In a series of SevenNet calculations with SevenNet-0, the mean nearest-neighbour distance and Debye temperature were determined for 6 crystals that contain ytterbium, and the table summarizes the outcome.

<table>
<tr><th>crystal</th><th>structure</th><th>mean nearest-neighbour distance (Å)</th><th>elastic Debye temperature (K)</th></tr>
<tr><td>YbYAl2O6</td><td>P-3m1</td><td>1.931</td><td>439.2</td></tr>
<tr><td>YbPd4Pt</td><td>Cmmm</td><td>2.730</td><td>245.9</td></tr>
<tr><td>YbPd3Pt2</td><td>Cmmm</td><td>2.739</td><td>241.0</td></tr>
<tr><td>YbPd5</td><td>P6/mmm</td><td>2.743</td><td>252.1</td></tr>
<tr><td>YbPdPt4</td><td>Cmmm</td><td>2.745</td><td>226.7</td></tr>
<tr><td>LiYbRhSb</td><td>F-43m</td><td>2.866</td><td>229.1</td></tr>
</table>

At the upper end of the Debye temperature values stands YbYAl2O6 with 439.2 K, and at the lower end stands YbPdPt4 with 226.7 K. Crystals with a higher Debye temperature tend to have a smaller mean nearest-neighbour distance, although the trend is not strict. One pair that departs from this trend is YbPd5 and YbPd4Pt. Although the Debye temperature of YbPd5 is higher (252.1 K compared with 245.9 K), its mean nearest-neighbour distance of 2.743 Å is larger than the 2.730 Å found for YbPd4Pt. The mean Debye temperature amounts to 237.9 K among the 3 crystals that contain platinum and to 306.8 K among the remaining ones.